### Calculated Young's modulus and density for crystals of three elements

For 8 crystals of three elements, the table reports the Young's modulus and density, computed at the PET-OMAD-S level in UPET 0.3.1. Unlike the other columns, the mean atomic mass is obtained from the formula alone.

```
crystal            Young's modulus (GPa)  mean atomic mass (u)  density (g/cm³)
TaMoC2 (Imm2)                        446                  75.2           11.654
HfTa2Si6 (C222)                      282                  78.8            8.857
Ti2Zn5Rh (I4/mmm)                    106                  65.7            7.689
Ge5SnC6 (Cm)                         299                  46.2            6.112
BaFe2P2 (I4/mmm)                     132                  62.2            5.984
Cu4Br3Cl (P-43m)                      31                  66.2            5.250
Mg6TeSe5 (R3)                         33                  55.7            3.395
Ca4S3O (Pm-3m)                       112                  34.1            2.764
```

Crystals with a higher Young's modulus tend to have a higher density as well, although the relation is not strict. BaFe2P2 and Ti2Zn5Rh run against the tendency: with a Young's modulus of 132 GPa against 106 GPa, BaFe2P2 has the higher Young's modulus, whereas its density, 5.984 g/cm³ against 7.689 g/cm³, is lower. Within the table, the Young's modulus is highest for TaMoC2, at 446 GPa, and lowest for Cu4Br3Cl, at 31 GPa.